# Calculated shear modulus, density and bulk modulus for crystals of space group Imm2

I ran SevenNet-l3i5 calculations in SevenNet for 8 crystals of space group Imm2. The table gives their shear modulus, density and bulk modulus.

```
crystal,shear modulus (GPa),density (g/cm³),bulk modulus (GPa)
Ag7AuSn,13.93,10.6,86
AlIn2SbAs2,20.43,4.9,50
Ca2MgPdPt,23.33,5.9,65
AlGa2As3,29.27,4.5,61
Zr2HfTaMo2,37.00,10.4,167
Ti4Al7Co,44.90,4.0,121
TiCoRuSi6,56.59,4.8,142
Nb2AsP,90.06,7.1,175
```

- For shear modulus, Nb2AsP is at the top with 90.06 GPa. Ag7AuSn is at the bottom with 13.93 GPa.
- Crystals with a higher shear modulus mostly have a higher bulk modulus as well. It is a tendency, not a strict rule.
- Compare AlGa2As3 with Ag7AuSn. AlGa2As3 has the higher shear modulus of the two, 29.27 GPa against 13.93 GPa. Its bulk modulus is still lower, 61 GPa against 86 GPa.

Whether every crystal here can be made is a separate question. These calculations do not answer it, and some of the crystals exist only on paper.